Using VASP 6.6.1 with r2SCAN, the band gap and effective hole mass were calculated for 6 crystals that contain sulfur, and the table below gives the values. Relaxed structures were taken from a prior step with rev-vdW-DF2. As for the mean atomic mass, it follows from the formula rather than from the calculations.

\begin{tabular}{lrrrr}
\hline
crystal & structure & mean atomic mass (u) & band gap (eV) & hole mass (mₑ) \\
\hline
ZrSn4Se2S8 & P3m1 & 65.4 & 0.86 & 0.59 \\
W4SeS7 & P3m1 & 86.6 & 0.98 & 0.85 \\
Ge4Se3S & Pc & 69.9 & 0.98 & 0.51 \\
MoS2 & P6\_3/mmc & 53.4 & 1.00 & 0.73 \\
ZrHf2S6 & P-3m1 & 71.2 & 1.13 & 0.76 \\
ZrSO & P3m1 & 46.4 & 2.02 & 0.51 \\
\hline
\end{tabular}

On the whole, a larger effective hole mass goes with a higher mean atomic mass in this table. Compared with Ge4Se3S, MoS2 has the larger effective hole mass (0.73 mₑ against 0.51 mₑ). Even so, its mean atomic mass is lower: 53.4 u against 69.9 u.